## Crystals that contain carbon: computed Fermi velocity and density of states near the Fermi level

For 10 crystals that contain carbon, the Fermi velocity and density of states near the Fermi level were calculated with rSCAN using GPAW 26.7.0, and the results are collected in the following table. The crystal structures had been relaxed beforehand with PBE. No calculation is needed for the mean atomic mass, which is given by the formula.

| crystal | structure | mean atomic mass (u) | mean Fermi velocity (×10⁵ m/s) | DOS within 0.2 eV of the Fermi level (states/eV per atom) |
|---|---|---|---|---|
| TaC | zinc blende | 96.5 | 7.476 | 0.326 |
| TaNbC2 | P-6m2 | 74.5 | 3.547 | 0.807 |
| VWC2 | P-6m2 | 64.7 | 4.779 | 0.508 |
| TaVC2 | P-6m2 | 64.0 | 4.623 | 0.548 |
| MoC | WC type | 54.0 | 5.716 | 0.202 |
| ZrNbCN | P4/mmm | 52.5 | 8.112 | 0.359 |
| NbC | P6_3/mmc | 52.5 | 6.125 | 0.436 |
| NbC | zinc blende | 52.5 | 5.838 | 0.442 |
| NbVC2 | P-6m2 | 42.0 | 4.508 | 0.568 |
| Si3C | R3m | 24.1 | 6.626 | 0.159 |

Among these crystals, the highest Fermi velocity belongs to ZrNbCN (8.112 ×10⁵ m/s) and the lowest Fermi velocity to TaNbC2 (3.547 ×10⁵ m/s). Where the density of states near the Fermi level is higher, the Fermi velocity is mostly lower. For ZrNbCN and MoC the tendency does not hold. With 0.359 states/eV per atom, the density of states near the Fermi level of ZrNbCN is higher than the 0.202 states/eV per atom of MoC, yet its Fermi velocity, 8.112 ×10⁵ m/s, is higher than 5.716 ×10⁵ m/s. Taken on their own, the 3 crystals that contain vanadium give a mean Fermi velocity of 4.637 ×10⁵ m/s, against 6.206 ×10⁵ m/s for the rest.